## Calculated minimum direct gaps of crystals of space group I-4m2

The table lists the minimum direct gaps of 6 crystals of space group I-4m2, as calculated at the HSE06+D3(BJ) level with the unnamed code. The crystal structures had been relaxed beforehand with LDA. The mean atomic mass was determined from the formula of each crystal, not from the calculations.

```
crystal     minimum direct gap (eV)  mean atomic mass (u)
NbAlSiGeO8                     5.53                    29
ScNbSiGeO8                     5.17                    31
YNbSiGeO8                      4.88                    34
LuNbSiGeO8                     4.87                    41
LaNbSiGeO8                     4.26                    38
Sc2SeS2                        1.39                    47
```

A tendency is observed for the mean atomic mass to be lower where the minimum direct gap is larger. LuNbSiGeO8 goes against this: its minimum direct gap is larger than that of LaNbSiGeO8 (4.87 eV against 4.26 eV), yet its mean atomic mass is higher (41 u against 38 u). The extremes of the minimum direct gap are given by NbAlSiGeO8 with 5.53 eV at the upper end and by Sc2SeS2 with 1.39 eV at the lower end.